Computed bulk modulus and density of states at the Fermi level for a set of crystals that contain nickel

Calculated values (PBE, VASP) of the bulk modulus and density of states at the Fermi level are tabulated for 7 crystals that contain nickel.

| crystal | bulk modulus (GPa) | DOS at the Fermi level (states/eV per atom) |
|---|---|---|
| Ni3Pt (Cu3Au type) | 203.99 | 1.7 |
| FeCoNi (I4mm) | 183.78 | 1.3 |
| MnNi3 (Cu3Au type) | 170.96 | 0.9 |
| FeNi3 (Cu3Au type) | 195.33 | 0.8 |
| FeCoNi2 (P4/mmm) | 194.96 | 0.8 |
| Ni2AuSn (Heusler) | 147.66 | 0.6 |
| AlNiCu (P3m1) | 132.81 | 0.5 |

Of all entries, the bulk modulus is highest for Ni3Pt, at 203.99 GPa, and lowest for AlNiCu, at 132.81 GPa. A higher density of states at the Fermi level tends to go with a higher bulk modulus, though not in every case.

Against the tendency, the bulk modulus of FeCoNi is lower than that of FeNi3 (183.78 GPa against 195.33 GPa), although FeCoNi has the higher density of states at the Fermi level (1.3 states/eV per atom against 0.8 states/eV per atom). A mean bulk modulus of 191.36 GPa is found for the 3 crystals that contain iron, against 163.86 GPa for the rest.